Calculations with PBE in CP2K provide the maximum atomic spin moments of the 8 crystals of space group P-3m1 compiled below. The calculations used structures previously relaxed with PBEsol. Mean atomic masses were determined from the formulas and are not computed results. The calculations say nothing about whether all of these crystals can be made, and some of them exist only on paper.

```
crystal      mean atomic mass (u)  max. spin moment of an atom (μB)
CrNiTe2                      91.5                              3.37
Mn3Ga2Co6Sn                  64.7                              3.14
Mn3Ga2Co6Ge                  60.9                              3.03
Mn3Ga2Co6Si                  57.2                              3.00
Fe3Co6Si2Ge                  54.2                              2.97
Fe3Ni6Si2Ge                  54.0                              2.87
Hf2VO6                       56.0                              1.22
Ba3SrRu2O9                   56.4                              0.00
```

Crystals with a larger maximum atomic spin moment tend to have a higher mean atomic mass. The tendency does not hold for Fe3Co6Si2Ge relative to Ba3SrRu2O9: with 2.97 μB against 0.00 μB, Fe3Co6Si2Ge has the larger maximum atomic spin moment, but its mean atomic mass of 54.2 u is lower than that of Ba3SrRu2O9, 56.4 u. Separating the 4 crystals that contain cobalt from the others gives mean maximum atomic spin moment values of 3.04 μB and 1.86 μB, respectively. For Mn3Ga2Co6Si 3.00 μB, Mn3Ga2Co6Ge 3.03 μB, Mn3Ga2Co6Sn 3.14 μB, which differ only in one element taken down a group, the maximum atomic spin moment grows steadily.